The following table gives the formation energy, density, volume per atom and band gap of 11 crystals that contain sulfur. Every value in it was calculated with r2SCAN+D3(BJ) in VASP.

| crystal | structure | formation energy (eV/atom) | density (g/cm³) | volume per atom (Å³) | band gap (eV) |
|---|---|---|---|---|---|
| As2S3 | P2_1/c | −0.23 | 3.475 | 23.509 | 2.1 |
| MgCdS2 | P3m1 | −1.26 | 3.526 | 23.646 | 2.5 |
| GaIn3S4 | Pm | −0.75 | 4.499 | 25.026 | 1.3 |
| TiSn2Se3S3 | R3 | −0.75 | 4.815 | 23.697 | 0.3 |
| BiSb5Te3Se4S2 | P1 | −0.22 | 6.112 | 28.629 | 0.7 |
| Mo2Se3S | P2/m | −0.83 | 6.435 | 19.822 | 0.9 |
| TaS2 | R-3m | −1.24 | 6.938 | 19.552 | 0.0 |
| HfW2MoSe4S4 | Pm | −0.94 | 7.533 | 19.954 | 0.0 |
| TaNbW2Se7S | Pm | −0.81 | 8.078 | 21.009 | 0.0 |
| ReW3Te4S4 | Pm | −0.36 | 8.573 | 22.216 | 0.0 |
| Pt5TeSe8S | P3m1 | −0.43 | 9.292 | 21.049 | 0.0 |

Among the 3 crystals that contain tungsten, the band gap averages 0.0 eV. Among the others it averages 1.0 eV. On the whole, crystals with a higher density have a smaller band gap, though the rule is not strict. Not every pair fits. For Mo2Se3S and TiSn2Se3S3 the density is 6.435 g/cm³ and 4.815 g/cm³, the band gap 0.9 eV and 0.3 eV, so Mo2Se3S has the larger band gap in spite of its higher density.